Formation energy, density and mean nearest-neighbour distance for crystals of space group P3m1

UPET calculations with PET-OMat-S gave the formation energy, density and mean nearest-neighbour distance of the 7 crystals of space group P3m1 tabulated below. The mean atomic mass is not calculated but follows from the formula.

```
crystal       mean atomic mass (u)  formation energy (eV/atom)  density (g/cm³)  mean nearest-neighbour distance (Å)
Ta2NbVGe2                   108.50                        0.09            10.24                               2.6332
K3NaAu8                     143.00                       -0.34            10.31                               3.0133
Cu2BrCl                      60.61                       -0.43             4.70                               2.3714
AgAuPdSn                    132.49                        0.03            10.24                               2.7597
AlGa5As6                     68.76                       -0.36             4.80                               2.4889
Ni2Pd2Te2SeS                 87.06                       -0.23             7.93                               2.5784
Zn2CdSe2S                    72.20                       -0.69             4.90                               2.4528
```

Crystals with a larger mean nearest-neighbour distance mostly have a higher mean atomic mass. The tendency fails for AlGa5As6 compared with Zn2CdSe2S: mean nearest-neighbour distance 2.4889 Å against 2.4528 Å, yet mean atomic mass 68.76 u against 72.20 u, so its mean atomic mass is lower despite its larger mean nearest-neighbour distance. The mean nearest-neighbour distance ranges from 2.3714 Å for Cu2BrCl to 3.0133 Å for K3NaAu8.